**Calculated densities of states near the Fermi level of crystals of space group Pm**

The following table summarizes the densities of states near the Fermi level of 11 crystals of space group Pm, as calculated with VASP at the r2SCAN level. The atomic positions and cell parameters had been optimized with PBE before these calculations were performed. No calculation is involved in the mean atomic mass, which is fixed by the formula of each compound.

```
crystal,DOS within 0.2 eV of the Fermi level (states/eV per atom),mean atomic mass (u)
CoNi3Si4,0.273,43.4
Ti3MoSi4,0.544,44.0
Ni3IrSi4,0.256,60.1
Ni3PtSi3Ge,0.307,66.0
HfCo2PtSi4,0.408,75.5
Pd3IrSi4,0.216,78.0
NiCuAg4Sn2,0.378,98.9
CoPt3Si3Ge,0.281,100.1
Ta2PtWSi4,0.539,106.6
Pt3IrSi4,0.226,111.2
Pt5RuSiGe2,0.503,138.9
```

The lowest density of states near the Fermi level is obtained for Pd3IrSi4, with 0.216 states/eV per atom, and the highest for Ti3MoSi4, with 0.544 states/eV per atom. No clear relation between the density of states near the Fermi level and the mean atomic mass is apparent in this table. A similar density of states near the Fermi level does not imply a similar mean atomic mass, as shown by Ti3MoSi4 (0.544 states/eV per atom, 44.0 u) and Ta2PtWSi4 (0.539 states/eV per atom, 106.6 u). The mean density of states near the Fermi level amounts to 0.233 states/eV per atom for the 3 crystals that contain iridium and to 0.404 states/eV per atom for the others.